**The formation energy, Young's modulus, transverse speed of sound and longitudinal speed of sound of crystals that contain selenium**

The following table gives calculated values for 16 crystals that contain selenium: the formation energy, Young's modulus, transverse speed of sound and longitudinal speed of sound, obtained with PET-MAD-S 1.6 in UPET.

| crystal | structure | formation energy (eV/atom) | Young's modulus (GPa) | transverse speed of sound (km/s) | longitudinal speed of sound (km/s) |
|---|---|---|---|---|---|
| Hg3SeS2 | I-4m2 | −0.2331 | 34.6 | 1.3 | 3.00 |
| Zn4Te3Se | I-42m | −0.6535 | 64.2 | 2.1 | 3.86 |
| Zn2Cd2Te3Se | R3m | −0.6266 | 47.6 | 1.8 | 3.48 |
| Zn3Cd3Te5Se | P3m1 | −0.5832 | 46.4 | 1.8 | 3.43 |
| Cu6TeSeS4 | P3m1 | −0.2427 | 50.2 | 1.8 | 4.51 |
| Hg4SeS3 | P3m1 | −0.2291 | 35.8 | 1.3 | 3.03 |
| ZrSnSe2S2 | Cm | −1.0495 | 58.1 | 2.2 | 3.88 |
| Li2AlInSe4 | I-4 | −1.1638 | 45.4 | 2.1 | 3.87 |
| Mg3Zn2Cd4Se9 | Cm | −1.0193 | 50.1 | 2.0 | 3.99 |
| Cd8Te4Se3S | P3m1 | −0.6533 | 34.7 | 1.5 | 3.28 |
| Ge3SnSe4 | C2/m | −0.2017 | 80.3 | 2.4 | 4.06 |
| Mg4Te2SeS | Pm | −1.2943 | 39.8 | 2.1 | 4.33 |
| Mg3Zn3Se5S | Cm | −1.1700 | 58.5 | 2.3 | 4.56 |
| Cu2HgSiSe4 | I-42m | −0.3545 | 66.7 | 2.0 | 3.95 |
| Zn3CdTeSeS2 | Cm | −0.7799 | 63.1 | 2.2 | 4.23 |
| Mg3Hg3Te4Se2 | P3m1 | −0.7310 | 36.8 | 1.5 | 3.20 |

- On the whole, the transverse speed of sound and the longitudinal speed of sound rise together: where the transverse speed of sound is higher, the longitudinal speed of sound is mostly higher too.
- The trend does not hold for ZrSnSe2S2 and Cu6TeSeS4. Although ZrSnSe2S2 has the higher transverse speed of sound, 2.2 km/s compared with 1.8 km/s, its longitudinal speed of sound of 3.88 km/s is lower than that of Cu6TeSeS4, 4.51 km/s.
- Among the crystals, 4 contain mercury. Their mean longitudinal speed of sound is 3.29 km/s, while the other crystals have a mean of 3.96 km/s.
- No crystal in the table has a longitudinal speed of sound above that of Mg3Zn3Se5S, which is 4.56 km/s, and none has one below that of Hg3SeS2, which is 3.00 km/s.